Computed volume per atom, electron–phonon coupling constant and Fermi velocity for a set of crystals of space group Fm-3m

The table below lists the volume per atom, electron–phonon coupling constant and Fermi velocity of 6 crystals of space group Fm-3m. All values were calculated with r2SCAN in the unnamed code.

| crystal | volume per atom (Å³) | electron–phonon coupling λ | mean Fermi velocity (×10⁵ m/s) |
|---|---|---|---|
| VW3 | 15.218 | 0.2 | 7.51 |
| TiW3 | 15.775 | 0.4 | 5.87 |
| W3Mo | 15.838 | 0.3 | 6.23 |
| Ta3Ru | 16.612 | 0.3 | 5.19 |
| Ta3Mo | 17.302 | 0.7 | 6.16 |
| Ta3Nb | 18.042 | 1.1 | 5.75 |

When we compare electron–phonon coupling constant and volume per atom, we find that the two tend to rise together: a larger electron–phonon coupling constant mostly goes with a larger volume per atom. The trend does not hold for TiW3 and Ta3Ru. Although the electron–phonon coupling constant of TiW3 is larger (0.4 compared with 0.3), its volume per atom of 15.775 Å³ is smaller than the 16.612 Å³ of Ta3Ru.

Among these crystals, the electron–phonon coupling constant is largest for Ta3Nb and smallest for VW3, with values of 1.1 and 0.2 respectively. Of the crystals in the table, 3 contain tantalum. Their mean electron–phonon coupling constant is 0.7, whereas the remaining crystals have a mean of 0.3.